I ran r2SCAN calculations in the unnamed code for 12 point defects in crystals that contain indium, and the table collects their distance to the site's neighbours, substitution energy and maximum gap near the Fermi level.

```
crystal     crystal structure                      defect  mean distance to neighbours (Å)  substitution energy (eV)  max. gap near the Fermi level (eV)
MgInAg2F7                Imma  Hg-doped, cell of 44 atoms                           2.3205                      5.14                                1.75
InCuO2                   R-3m  Se-doped, cell of 28 atoms                           2.1049                      3.34                                0.69
InAgO2                   R-3m  Cd-doped, cell of 28 atoms                           2.2936                      2.57                                0.79
Al2GaInN4                  Cm  Si-doped, cell of 32 atoms                           1.7989                      2.34                                1.79
Y3In2N5                  R-3m  Zn-doped, cell of 30 atoms                           2.3786                      1.69                                1.96
ScInSe2                   R3m  As-doped, cell of 52 atoms                           2.7837                      1.57                                0.27
GaIn3AsP3                  Cm  Zn-doped, cell of 32 atoms                           2.4071                      0.76                                0.91
InGaZnO4                  R3m  Mg-doped, cell of 28 atoms                           2.1452                     −0.03                                2.20
BaIn2O4                P2_1/m  Ga-doped, cell of 28 atoms                           2.0759                     −0.05                                2.77
Zr2InPd2Sb              I-42d  Ir-doped, cell of 24 atoms                           2.7369                     −0.08                                0.60
GaIn3Te4                I-42m  Al-doped, cell of 32 atoms                           2.6529                     −0.43                                0.21
YAlInN3                  P3m1  Ti-doped, cell of 54 atoms                           2.2204                     −0.79                                1.16
```

As a rule, the larger the maximum gap near the Fermi level, the smaller the distance to the site's neighbours, although the trend is not strict. One exception is Zn-doped Y3In2N5: its maximum gap near the Fermi level is larger than that of Se-doped InCuO2 (1.96 eV against 0.69 eV), yet its distance to the site's neighbours is larger (2.3786 Å against 2.1049 Å).

The defect energies assume neutral defects and atoms taken from or given to the pure elements.